### Crystals of space group Cmmm that contain oxygen, lattice parameter a, density and band gap from calculation

The lattice parameter a, density and band gap of 7 crystals of space group Cmmm that contain oxygen were calculated with HSE06 in VASP 6.6.1 and are tabulated below. The mean atomic mass is not a calculated result but follows from the chemical formula.

\begin{tabular}{lrrrr}
\hline
crystal & a (Å) & mean atomic mass (u) & density (g/cm³) & band gap (eV) \\
\hline
Zn2SiO4 & 5.31 & 32 & 5.475 & 3.78 \\
ZrTi2GeO8 & 6.46 & 32 & 5.035 & 3.58 \\
ZrTi2SiO8 & 6.34 & 29 & 4.650 & 3.51 \\
Zn2GeO4 & 5.47 & 38 & 6.056 & 2.93 \\
Zn2SnO4 & 5.73 & 45 & 6.303 & 2.48 \\
Ba4TiRuO8 & 5.69 & 59 & 6.424 & 1.72 \\
Zn2PbO4 & 5.89 & 57 & 7.575 & 1.49 \\
\hline
\end{tabular}

ZrTi2SiO8 has the lowest density (4.650 g/cm³), and Zn2PbO4 the highest (7.575 g/cm³). A higher density tends to go with a higher mean atomic mass. The tendency does not hold for Zn2PbO4 and Ba4TiRuO8: the density of Zn2PbO4 is higher (7.575 g/cm³ against 6.424 g/cm³), while its mean atomic mass is lower (57 u against 59 u). Ba4TiRuO8 is less dense than Zn2PbO4 despite its heavier atoms, because they take up more room, with a volume per atom of 15.26 Å³ against 12.59 Å³. The density averages 5.370 g/cm³ among the 3 crystals that contain titanium and 6.352 g/cm³ among the rest. Along Zn2SiO4 5.475 g/cm³, Zn2GeO4 6.056 g/cm³, Zn2SnO4 6.303 g/cm³, Zn2PbO4 7.575 g/cm³, with one element descending its group, the density grows at every step.